**Calculated density and mean nearest-neighbour distance of crystals of three elements**

Calculations with AM05, run in VASP, supply the density and mean nearest-neighbour distance of the 10 crystals of three elements in the table. We derive the mean atomic mass from the formula rather than from the calculations.

```
crystal  structure  mean atomic mass (u)  density (g/cm³)  mean nearest-neighbour distance (Å)
Mg2TiO4     P4_122                 22.92              3.5                                1.951
Zn3HgO4       P3m1                 57.59              7.3                                1.993
TiCoGe2     Pmn2_1                 63.02              7.5                                2.437
VWN2          Imm2                 65.70             11.8                                2.105
HfMo2C3      P-3m1                 67.74             10.5                                2.184
ZrRuP        P-62m                 74.42              8.3                                2.523
La3AlO       Pm-3m                 91.94              6.2                                2.692
Ta2SiGe       Immm                115.65             12.1                                2.582
LuPdGe      P6_3mc                118.01             10.8                                2.664
NiAuSn      I4/mmm                124.79             12.3                                2.661
```

On the whole, the mean atomic mass grows with the density: where the density is higher, the mean atomic mass is mostly higher too. VWN2 and La3AlO run against this trend: VWN2 has the higher density (11.8 g/cm³ against 6.2 g/cm³), yet its mean atomic mass is lower, 65.70 u against 91.94 u. La3AlO has heavier atoms than VWN2 and is still the less dense crystal. Each atom occupies 24.59 Å³ on average, compared with 9.21 Å³, and this accounts for the difference. The 3 crystals that contain oxygen have a mean density of 5.7 g/cm³, the others one of 10.5 g/cm³.